Calculations with PBEsol, run in SIESTA, gave the lattice parameter a and formation energy of 8 crystals of space group I-42m that contain arsenic, which are listed in the table. The mean atomic mass was taken from the chemical formula and was not calculated.

```
crystal	a (Å)	formation energy (eV/atom)	mean atomic mass (u)
Cu3AsSe4	5.611	-0.029	72.7
Ga2CdSiAs4	5.781	-0.208	72.5
Ga2CdGeAs4	5.816	-0.180	78.0
Ga2CdSnAs4	5.880	-0.188	83.8
Ga2CdPbAs4	5.903	-0.100	94.8
Au3AsSe4	5.956	0.206	122.7
Ag3AsSe4	5.992	0.025	89.3
In2CdGeAs4	6.056	-0.128	89.3
```

Of the crystals in the table, In2CdGeAs4 had the largest lattice parameter a, at 6.056 Å, and Cu3AsSe4 the smallest lattice parameter a, at 5.611 Å. On the whole, the mean atomic mass was higher where the lattice parameter a was larger, although the tendency was not strict. In2CdGeAs4 did not follow this tendency. Its lattice parameter a was larger than that of Au3AsSe4 (6.056 Å against 5.956 Å), yet its mean atomic mass was lower, at 89.3 u against 122.7 u. Along Cu3AsSe4 5.611 Å, Ag3AsSe4 5.992 Å, Au3AsSe4 5.956 Å, where only one element changed, going down its group, the lattice parameter a showed no steady rise or fall.